Here you will find 10 crystals of space group I4_1md that contain oxygen together with their longitudinal speed of sound, Debye temperature, density and Young's modulus. Every value comes from a SevenNet-l3i5 calculation run in SevenNet.

| crystal | longitudinal speed of sound (km/s) | elastic Debye temperature (K) | density (g/cm³) | Young's modulus (GPa) |
|---|---|---|---|---|
| InIrO4 | 5.6 | 370 | 8.412 | 148.66 |
| HfNbO4 | 6.4 | 441 | 7.384 | 187.18 |
| SiCO4 | 9.6 | 778 | 2.949 | 193.08 |
| HfVO4 | 6.4 | 498 | 7.024 | 209.88 |
| GaIrO4 | 6.2 | 471 | 8.408 | 216.52 |
| TiVO4 | 9.0 | 701 | 4.286 | 240.15 |
| HfTiO4 | 7.0 | 545 | 6.868 | 247.90 |
| HfGeO4 | 6.5 | 522 | 7.726 | 247.98 |
| AlIrO4 | 7.0 | 567 | 7.750 | 275.18 |
| TiSiO4 | 9.7 | 848 | 4.146 | 307.91 |

Crystals with a higher longitudinal speed of sound tend to have a lower density, though not in every case. The trend does not hold for AlIrO4 and HfVO4. AlIrO4 has a higher longitudinal speed of sound than HfVO4 (7.0 km/s and 6.4 km/s). Its density of 7.750 g/cm³ is still higher than the 7.024 g/cm³ of HfVO4. The 3 crystals that contain iridium have a mean density of 8.190 g/cm³. The others average 5.769 g/cm³.